## Table of lattice parameter a and band gap for crystals of space group P-4m2 that contain sulfur

The table below lists the lattice parameter a and band gap of 7 crystals of space group P-4m2 that contain sulfur. All values were calculated with SCAN in VASP.

| crystal | a (Å) | band gap (eV) |
|---|---|---|
| Hg2TeS | 4.40 | 0.000 |
| Cd2SeS | 4.23 | 1.158 |
| Zn2TeS | 4.07 | 1.348 |
| Zn2SeS | 3.89 | 2.135 |
| MgZnS2 | 3.89 | 3.232 |
| ZnBeS2 | 3.60 | 3.504 |
| Be2SeS | 3.54 | 2.969 |

Among these crystals the band gap is largest for ZnBeS2 and smallest for Hg2TeS, with values of 3.504 eV and 0.000 eV. As a rule, crystals with a larger band gap have a smaller lattice parameter a, though the tendency is not strict. Compare MgZnS2 with Be2SeS: the band gap of MgZnS2 is larger (3.232 eV against 2.969 eV), while its lattice parameter a is larger (3.89 Å against 3.54 Å). This runs against the tendency. The 4 crystals that contain zinc have a mean band gap of 2.555 eV. For the others the mean is 1.376 eV.